Crystals of space group P-3m1: elastic constant C13, formation energy and elastic constant C12

In the following table, 14 crystals of space group P-3m1 are compared by their elastic constant C13, formation energy and elastic constant C12. These values come from calculations with PET-OMat-S in UPET.

```
crystal       C13 (GPa)  formation energy (eV/atom)  C12 (GPa)
CaMg2P2              28                      -0.973      37.83
In3Ag2               43                      -0.011      51.33
MgSb2C2              -1                       0.617      52.57
TiMnP2              104                      -0.848      60.49
CrAuSe2              66                      -0.155      66.51
Hf4Sn2CN            102                      -0.940      91.91
In2Au9Sn             97                      -0.080      95.00
YIn2N3               86                      -0.431     102.80
Ni2Ag3               55                       0.350     113.97
NaInB2C2             22                       0.183     122.87
Ga3Fe3Co4Ni2         96                      -0.212     132.62
Hf4NbCrN6           192                      -1.448     152.78
LiHgB2C2            -19                       0.004     153.82
Ti2TaC2N            164                      -1.136     155.42
```

As a rough trend, the elastic constant C13 is lower for crystals whose formation energy is higher. An exception is In2Au9Sn: its formation energy is higher than that of CaMg2P2 (-0.080 eV/atom against -0.973 eV/atom), yet its elastic constant C13 is higher (97 GPa against 28 GPa). MgSb2C2 has the highest formation energy in the table (0.617 eV/atom), while the lowest formation energy belongs to Hf4NbCrN6 (-1.448 eV/atom). For the crystals that contain nitrogen, 4 in total, the mean formation energy is -0.989 eV/atom. For the rest it is -0.113 eV/atom.